Below are the maximum shift of a host atom and outward shift of the neighbours of 8 point defects in crystals that contain silicon. All values were calculated with PBEsol, using GPAW.

```
crystal,crystal structure,defect,max. shift of a host atom (Å),mean outward shift of neighbours (Å)
Si4Sn,Cm,"Sn vacancy (site 1 of 2), cell of 29 atoms",0.8,-0.620
SiO2,I-42d,"O vacancy, cell of 23 atoms",0.7,-0.320
Si5C,P3m1,"Si vacancy (site 1 of 5), cell of 23 atoms",0.4,-0.379
Si3Ge3N8,Pm,"N vacancy (site 3 of 8), cell of 27 atoms",0.2,-0.081
VNiSi,half-Heusler,"V vacancy, cell of 23 atoms",0.1,0.067
Si5GeN8,Pm,"N vacancy (site 8 of 8), cell of 27 atoms",0.1,-0.044
W2MoSi6,C222,"Si-on-Mo antisite, cell of 36 atoms",0.0,-0.011
SiGe3,P3m1,"Ge-on-Si antisite, cell of 36 atoms",0.0,0.039
```

Crystals with a larger outward shift of the neighbours mostly have a smaller maximum shift of a host atom. An exception: the V vacancy in VNiSi, with a larger outward shift of the neighbours than the Si-on-Mo antisite in W2MoSi6 (0.067 Å against -0.011 Å), has a maximum shift of a host atom of 0.1 Å, which is larger than the 0.0 Å of the Si-on-Mo antisite in W2MoSi6.